For 7 crystals of the CsCl type, we calculate the lattice parameters a with r2SCAN+rVV10, running the calculations in the unnamed code, and collect the results in the table below. Unlike the other columns, the mean atomic mass needs no calculation beyond the formula itself.

\begin{tabular}{lrr}
\hline
crystal & mean atomic mass (u) & a (Å) \\
\hline
GdRh & 130.1 & 3.43 \\
HfOs & 184.4 & 3.23 \\
RhAl & 64.9 & 2.97 \\
AuZn & 131.2 & 3.13 \\
RuAl & 64.0 & 2.98 \\
TlI & 165.6 & 4.19 \\
TiOs & 119.0 & 3.07 \\
\hline
\end{tabular}

Between RhAl, at 2.97 Å, and TlI, at 4.19 Å, lie the lattice parameters a of all the other crystals. Where the lattice parameter a is larger, the mean atomic mass tends to be higher too. With a lattice parameter a of 3.43 Å, GdRh outranks HfOs at 3.23 Å. Its mean atomic mass, however, comes out lower: 130.1 u for GdRh against 184.4 u for HfOs.